## Crystals of space group Pm: density, Poisson's ratio and transverse speed of sound

This table gives density, Poisson's ratio and transverse speed of sound for 16 crystals of space group Pm. None of these values are measured. They come from PET-OMAD-S calculations carried out in UPET 0.3.1. Unlike the other columns, the mean atomic mass follows from the chemical formula and needs no calculation. Keep in mind that these calculations say nothing about whether each crystal can be made. Some of them are known only from calculations.

```
crystal	mean atomic mass (u)	density (g/cm³)	Poisson's ratio	transverse speed of sound (km/s)
Al7InSb3As2P3	56.98	3.8	0.28	2.9
Al2In2SbAsP2	67.78	4.4	0.30	2.6
HfSi4GeN8	33.97	4.8	0.38	3.3
GaInAsP	72.61	5.0	0.28	2.5
In4As3P	89.38	5.4	0.30	2.2
Cd6Te3Se2S	103.94	5.7	0.36	1.6
Ti3TaSi3Ge	60.18	6.7	0.24	3.7
ZrNbPd2Si4	63.66	6.9	0.37	2.5
Zr2HfTiSi3Ge	70.71	7.0	0.24	3.5
Zr3HfSi3Ge	76.13	7.3	0.24	3.4
TiTaNbCN2	60.29	9.0	0.27	3.9
Hg2BiSbAs2	146.96	9.1	0.31	1.1
Ta3NbSe6	110.96	9.5	0.28	2.2
PdPtSiGe	100.55	10.9	0.34	2.3
Hf5Pt3Si8	106.40	11.1	0.33	2.2
TaNbW2C2N2	86.70	13.7	0.23	4.0
```

The Poisson's ratio ranges from 0.23 for TaNbW2C2N2 to 0.38 for HfSi4GeN8. Crystals with a higher transverse speed of sound mostly have a lower Poisson's ratio, though this is a tendency and not a strict rule. HfSi4GeN8 and Ta3NbSe6 go against this trend. HfSi4GeN8 has the higher transverse speed of sound of the two (3.3 km/s against 2.2 km/s), yet its Poisson's ratio (0.38) is higher than that of Ta3NbSe6 (0.28).